In this exercise we look at 8 films that contain aluminium. For each one, the ionisation energy, electron affinity and band gap were calculated with r2SCAN+D4, using VASP. The structures used here were relaxed beforehand with r2SCAN.

| crystal | crystal structure | film | ionisation energy (eV) | electron affinity (eV) | band gap (eV) |
|---|---|---|---|---|---|
| Al5GaN6(10-10) | P31m | 14.1 Å | 6.017 | 2.52 | 3.5 |
| Al5As3P2(100) | I-4m2 | 7.9 Å | 5.719 | 4.19 | 1.5 |
| AlGa2P3(100) | C2 | 17.3 Å | 5.667 | 4.22 | 1.4 |
| AlGaInN3(100) | P2_1 | 9.8 Å | 5.540 | 3.83 | 1.7 |
| AlGa2As3(010) | Imm2 | 18.1 Å | 5.348 | 4.16 | 1.2 |
| Al2InSb3(100) | I-4m2 | 4.4 Å | 5.179 | 3.68 | 1.5 |
| AlIn2SbP2(010) | Imm2 | 8.6 Å | 4.811 | 3.96 | 0.9 |
| Al2GaBi3(010) | Imm2 | 20.2 Å | 4.348 | 4.12 | 0.2 |

- If we sort by band gap, Al5GaN6(10-10) comes out on top with 3.5 eV and Al2GaBi3(010) ends up last with 0.2 eV.
- As a rule, band gap and ionisation energy move together in this table. A larger band gap tends to come with a higher ionisation energy, though not in every case.
- Compare AlGaInN3(100) and Al5As3P2(100). AlGaInN3(100) has the larger band gap, 1.7 eV against 1.5 eV. But its ionisation energy, 5.540 eV, is lower than the 5.719 eV of Al5As3P2(100).